## Elastic constant C11 and Young's modulus across a set of crystals of space group I-4m2

These 15 crystals of space group I-4m2 are listed with their elastic constant C11 and Young's modulus, which we calculated with PBE in GPAW.

```
crystal,C11 (GPa),Young's modulus (GPa)
MgHg2Te3,56,34
Cd2HgTe3,57,36
MgCd2Te3,57,36
Mg2HgTe2Se,61,36
In3Sb2P,78,57
Ga2InSb3,79,62
AlIn2SbAs2,90,66
Si2Ge3Pb,107,86
Al3SbAs2,114,89
BaCuRuAs2,119,63
Ga3SbP2,127,100
Si2Ge3Sn,130,109
Al2InAs2N,140,94
ScTaO4,373,152
SiGeO4,373,279
```

Looking at Young's modulus, the range runs from 34 GPa for MgHg2Te3 up to 279 GPa for SiGeO4. Crystals with a higher elastic constant C11 tend to have a higher Young's modulus as well, though not in every case. BaCuRuAs2 breaks this: its elastic constant C11 is higher than that of Si2Ge3Pb, 119 GPa against 107 GPa, yet its Young's modulus is lower, 63 GPa against 86 GPa. Split the table: the 3 crystals that contain germanium average 158 GPa in Young's modulus, the remaining ones 69 GPa.